### Crystals of space group R3m that contain oxygen compared by lattice parameter a, band gap and density

The table lists the lattice parameter a, band gap and density of 8 crystals of space group R3m that contain oxygen, all calculated with revPBE in SIESTA.

<table>
<tr><th>crystal</th><th>a (Å)</th><th>band gap (eV)</th><th>density (g/cm³)</th></tr>
<tr><td>BaSrTi2O6</td><td>5.7008</td><td>2.5</td><td>5.237</td></tr>
<tr><td>KNbO3</td><td>5.7897</td><td>2.5</td><td>4.328</td></tr>
<tr><td>NaNbO3</td><td>5.6732</td><td>2.3</td><td>4.180</td></tr>
<tr><td>HfSi3O8</td><td>5.5036</td><td>4.8</td><td>2.646</td></tr>
<tr><td>Si3SnO8</td><td>5.4958</td><td>2.7</td><td>2.258</td></tr>
<tr><td>Si3GeO8</td><td>5.4032</td><td>4.4</td><td>2.111</td></tr>
<tr><td>ZrSi3O8</td><td>5.5051</td><td>4.9</td><td>2.042</td></tr>
<tr><td>TiSi3O8</td><td>5.4356</td><td>4.1</td><td>1.861</td></tr>
</table>

Where the density is higher, the band gap tends to be smaller. Compare HfSi3O8 and TiSi3O8. The density of HfSi3O8 is higher, 2.646 g/cm³ against 1.861 g/cm³, but its band gap is larger: 4.8 eV against 4.1 eV. The band gap is largest for ZrSi3O8 and smallest for NaNbO3: 4.9 eV against 2.3 eV.